# Calculated electron affinity, band gap and ionisation energy: films that contain sulfur

Each row holds one of 12 films that contain sulfur. The columns give electron affinity, band gap and ionisation energy. The values come from calculations with HSE06@PBE in GPAW. The structures used here come from an earlier relaxation with PBEsol.

| crystal | crystal structure | film | electron affinity (eV) | band gap (eV) | ionisation energy (eV) |
|---|---|---|---|---|---|
| Na2AgH3S3(100) | – | 11 Å, Ag at the surface | 3.6 | 2.9 | 6.498 |
| KBiS2(11-20) | R-3m | 10.2 Å | 3.0 | 1.8 | 4.788 |
| SnS(010) | Pnma | 4.0 Å | 3.7 | 1.8 | 5.554 |
| ZnS(10-10) | wurtzite | 6.6 Å | 3.2 | 3.6 | 6.776 |
| Li3AuS2(010) | Ibam | 5.6 Å | 1.7 | 3.1 | 4.785 |
| Pb5SeS4(010) | Immm | 8.9 Å | 3.3 | 1.3 | 4.672 |
| PbS(110) | rock salt | 16.7 Å | 3.5 | 1.4 | 4.851 |
| AlGaS3(100) | C2/m | 22.7 Å | 5.0 | 1.8 | 6.853 |
| KNa2H3S3(100) | – | 11 Å, K at the surface | 0.9 | 3.9 | 4.800 |
| Na3LiS4(11-20) | P-6m2 | 8.6 Å | 2.4 | 2.4 | 4.796 |
| KCSN(010) | Pbcm | 9.9 Å | 1.3 | 5.3 | 6.656 |
| Rb2S3(100) | Cmc2_1 | 7.4 Å | 2.4 | 2.8 | 5.152 |

In most pairs of crystals, the one with the larger electron affinity has the smaller band gap. One exception is Na2AgH3S3(100). Its electron affinity of 3.6 eV exceeds the 3.0 eV of KBiS2(11-20). Its band gap, 2.9 eV, is nevertheless larger than the 1.8 eV of KBiS2(11-20).

Another departure from the tendency involves SnS(010) and Pb5SeS4(010). Of the two, SnS(010) has the larger electron affinity (3.7 eV versus 3.3 eV). Its band gap is larger, however, with 1.8 eV versus 1.3 eV for Pb5SeS4(010). At 5.0 eV, AlGaS3(100) has the largest electron affinity in the table. At the other end stands KNa2H3S3(100), with 0.9 eV.